For each of 8 point defects in crystals that contain chlorine, we calculated the defect formation energy and maximum gap near the Fermi level with rVV10, using the unnamed code, and the results are collected in the table below.

| crystal | crystal structure | defect | defect formation energy (eV) | max. gap near the Fermi level (eV) |
|---|---|---|---|---|
| Ag2ReCl6 | R-3 | Ag vacancy, cell of 35 atoms | 0.5 | 0.542 |
| CoCl2 | C2/m | Cl vacancy, cell of 35 atoms | 1.2 | 0.364 |
| MoCl3 | C2/m | Mo vacancy, cell of 31 atoms | -2.4 | 0.319 |
| CrCl3 | R-3 | Cl vacancy, cell of 31 atoms | 1.2 | 0.826 |
| PaCl5 | C2/c | Cl vacancy (site 1 of 3), cell of 35 atoms | 0.1 | 2.246 |
| BiCl | C2/m | Bi vacancy (3-fold site), cell of 23 atoms | -0.2 | 0.340 |
| MgCl2 | CdI2 type | Mg vacancy, +1% biaxial strain in the (0001) plane, cell of 71 atoms | 7.9 | 4.830 |
| ZrI2Cl2 | P2/c | Cl vacancy, cell of 29 atoms | 3.9 | 1.525 |

- As a rule, though not without exceptions, the crystals whose defect formation energy is higher also have a larger maximum gap near the Fermi level.
- Look at the Cl vacancy in CoCl2 and the Cl vacancy in PaCl5 to see that the rule is not strict: the Cl vacancy in CoCl2 has a higher defect formation energy (1.2 eV against 0.1 eV), but a smaller maximum gap near the Fermi level (0.364 eV against 2.246 eV).
- At one end of the range is the Mg vacancy in MgCl2, whose defect formation energy is highest in the table at 7.9 eV, and at the other end is the Mo vacancy in MoCl3, whose defect formation energy is lowest, at -2.4 eV.

Two conventions apply to the defects: they are neutral, and their energies are for atoms exchanged with the pure elements.